Computed surface energy and mean nearest-neighbour distance for films with (001) faces that contain platinum

Calculated values of the surface energy and mean nearest-neighbour distance are reported for 10 films with (001) faces that contain platinum. LAMMPS 22 Jul 2025 was used throughout, with EAM as the method.

| crystal | crystal structure | film | surface energy (J/m²) | mean nearest-neighbour distance (Å) |
|---|---|---|---|---|
| CoNiPt(001) | P2/m | 12.8 Å | 2.56 | 2.512 |
| Pt2Mo(001) | Immm | 4.1 Å | 2.44 | 2.601 |
| Fe2CoPt(001) | Cmcm | 8.1 Å | 2.28 | 2.439 |
| Pt(001) | fcc | 9.9 Å | 2.18 | 2.721 |
| Co3Ni2Pt(001) | I4_1/amd | 21.0 Å | 2.04 | 2.505 |
| Pd3Pt2(001) | Immm | 7.0 Å | 1.75 | 2.667 |
| Al2Cu2Pt(001) | C2/m | 13.4 Å | 1.70 | 2.593 |
| Ag2Pt3(001) | C2/m | 4.5 Å | 1.53 | 2.699 |
| Au8Pt(001) | I4/mmm | 8.1 Å | 1.10 | 2.753 |
| AuPt3(001) | C2/c | 9.1 Å | 1.07 | 2.756 |

Crystals with a larger mean nearest-neighbour distance tend to have a lower surface energy. Contrary to this tendency, Pt2Mo(001) has a larger mean nearest-neighbour distance than Co3Ni2Pt(001) (2.601 Å against 2.505 Å), while its surface energy is higher (2.44 J/m² against 2.04 J/m²).